All entries in the table come from SevenNet-0 calculations in SevenNet and give the surface energy and mean nearest-neighbour distance of 8 films that contain lead.

```
crystal,crystal structure,film,surface energy (J/m²),mean nearest-neighbour distance (Å)
MgPb(100),Pmma,8.0 Å,0.300,3.242
PbTe(001),rock salt,9.7 Å,0.158,3.182
Mg2Pb(110),antifluorite,14.7 Å,0.460,2.974
CdPb2SeS2(10-10),P-3m1,14.2 Å,0.268,2.757
GaHg2PtPb2(11-20),R-3m,4.7 Å,0.261,2.750
MgSnPbSe3(11-20),P3m1,8.3 Å,0.187,2.714
MgPbSeS(11-20),P-6m2,7.9 Å,0.135,2.657
Fe2RuPb(110),Heusler,4.3 Å,0.509,2.545
```

Knowing the mean nearest-neighbour distance of a crystal here says little about its surface energy. Values of surface energy range from 0.135 J/m² for MgPbSeS(11-20) to 0.509 J/m² for Fe2RuPb(110).